The following table contains the Fermi velocity and density of states near the Fermi level of 16 elemental crystals. None of the values are measured. They were obtained from calculations with revPBE in PySCF. The atomic positions and cell shapes were optimized in advance with another method, PBEsol.

```
crystal  structure  mean Fermi velocity (×10⁵ m/s)  DOS within 0.2 eV of the Fermi level (states/eV per atom)
Al             fcc                           15.11                                                       0.39
Ag        P6_3/mmc                           13.81                                                       0.27
Sn           Pm-3m                           13.63                                                       0.54
Ag             hcp                           13.38                                                       0.28
Ag            R-3m                           13.16                                                       0.27
Sn        I4_1/amd                           13.15                                                       0.46
Cu             bcc                           11.17                                                       0.30
Cu             hcp                           10.32                                                       0.31
Li             hcp                            8.35                                                       0.46
W           P6/mmm                            3.77                                                       1.27
Y              fcc                            3.75                                                       1.45
Hf          P6/mmm                            3.65                                                       0.71
Pd             fcc                            2.92                                                       2.11
Ti             hcp                            2.83                                                       1.04
Tb             hcp                            2.81                                                       0.98
Ti          P6/mmm                            2.33                                                       0.93
```

The mean density of states near the Fermi level is 0.27 states/eV per atom among the 3 crystals that contain silver and 0.84 states/eV per atom among those that do not. Crystals with a higher Fermi velocity tend to have a lower density of states near the Fermi level, although the relation is not strict.

Not every pair follows this rule. With 15.11 ×10⁵ m/s against 13.16 ×10⁵ m/s, Al has a higher Fermi velocity than Ag (R-3m), but its density of states near the Fermi level is higher: 0.39 states/eV per atom compared with 0.27 states/eV per atom. Sn (Pm-3m) also departs from the tendency. Its Fermi velocity of 13.63 ×10⁵ m/s is higher than the 11.17 ×10⁵ m/s of Cu (bcc), yet its density of states near the Fermi level, 0.54 states/eV per atom, is higher than that of Cu (bcc), which is 0.30 states/eV per atom.